Volume per atom and shortest interatomic distance across a set of crystals that contain cobalt

For 11 crystals that contain cobalt, we collect here the volume per atom and shortest interatomic distance as calculated with PBE using the unnamed code.

```
crystal,volume per atom (Å³),shortest distance (Å)
CoPdO2 (R-3m),10.6,1.91
CoO (rock salt),9.7,2.12
Co2Si (P4/nmm),11.4,2.25
Co2Si (Pnma),10.6,2.29
CoSi (P2_13),10.9,2.32
CoSi2 (Fm-3m),12.8,2.32
FeCo (CsCl type),11.5,2.46
AlCo (CsCl type),11.6,2.47
TiCo (CsCl type),13.3,2.59
CoSn (P6/mmm),17.1,2.61
CoPt (P4/mmm),13.5,2.66
```

At one end of the range sits CoPt, with a shortest interatomic distance of 2.66 Å. At the other end is CoPdO2, with 1.91 Å. The volume per atom and the shortest interatomic distance tend to rise together, with a larger volume per atom generally accompanied by a larger shortest interatomic distance. Not every crystal follows this pattern. Compare CoSi2 and FeCo, whose volume per atom values are 12.8 Å³ and 11.5 Å³, respectively. Although the volume per atom of CoSi2 is larger, its shortest interatomic distance (2.32 Å) is smaller than that of FeCo (2.46 Å).